Crystals of space group C222 compared by formation energy and density

For 7 crystals of space group C222, the formation energy and density were calculated with r2SCAN, using GPAW 26.7.0, and the results are collected in the following table. The mean atomic mass given in the table is not a result of the calculations but follows directly from the formula.

| crystal | mean atomic mass (u) | formation energy (eV/atom) | density (g/cm³) |
|---|---|---|---|
| ZrTi3Se8 | 72.2 | −1.176 | 4.995 |
| ZrTi3S8 | 40.9 | −1.446 | 3.220 |
| ZrTi3O8 | 30.2 | −3.391 | 4.131 |
| Sn5Pb3 | 151.9 | 0.109 | 8.654 |
| TiGe2O6 | 32.1 | −2.165 | 3.006 |
| Sc4GeSnTe8 | 99.4 | −0.974 | 5.494 |
| Ti2Al6Mo | 39.3 | −0.172 | 4.048 |

A higher density is, for the most part, accompanied by a higher mean atomic mass. ZrTi3O8 departs from this trend. Its density is higher than that of ZrTi3S8 (4.131 g/cm³ against 3.220 g/cm³), yet its mean atomic mass is lower (30.2 u against 40.9 u). The lower density of ZrTi3S8 relative to ZrTi3O8, despite its heavier atoms, follows from its volume per atom of 21.112 Å³, compared with 12.153 Å³. Density being mean atomic mass over volume per atom, no further explanation is required.